Calculated substitution energy and maximum gap near the Fermi level of indium-doped crystals that contain oxygen

For 6 indium-doped crystals that contain oxygen, the substitution energy and maximum gap near the Fermi level were calculated with LDA. The calculations were run in Quantum ESPRESSO 7.5, and the results are collected in the table below.

```
crystal,crystal structure,defect,substitution energy (eV),max. gap near the Fermi level (eV)
Si2GeO6,C2,"In-doped, cell of 36 atoms",3.761,4.293
SiGeSn2O8,C2/m,"In-doped, cell of 36 atoms",2.058,1.734
SnSiO4,Cmmm,"In-doped, cell of 24 atoms",2.010,2.514
HfGeO4,Cmmm,"In-doped, cell of 24 atoms",1.903,2.229
Mg2ZnO3,P3m1,"In-doped, cell of 36 atoms",1.089,1.256
MgZn2CdO4,Pm,"In-doped, cell of 32 atoms",-0.723,0.670
```

Where the maximum gap near the Fermi level is larger, the substitution energy is mostly higher too. In-doped SnSiO4 and In-doped SiGeSn2O8 run against this tendency. In-doped SnSiO4 has the larger maximum gap near the Fermi level (2.514 eV against 1.734 eV), yet its substitution energy is lower (2.010 eV against 2.058 eV). The substitution energy ranges from -0.723 eV for In-doped MgZn2CdO4 to 3.761 eV for In-doped Si2GeO6. Among the 3 entries that contain silicon, the mean substitution energy is 2.610 eV. Among the other entries, it is 0.756 eV.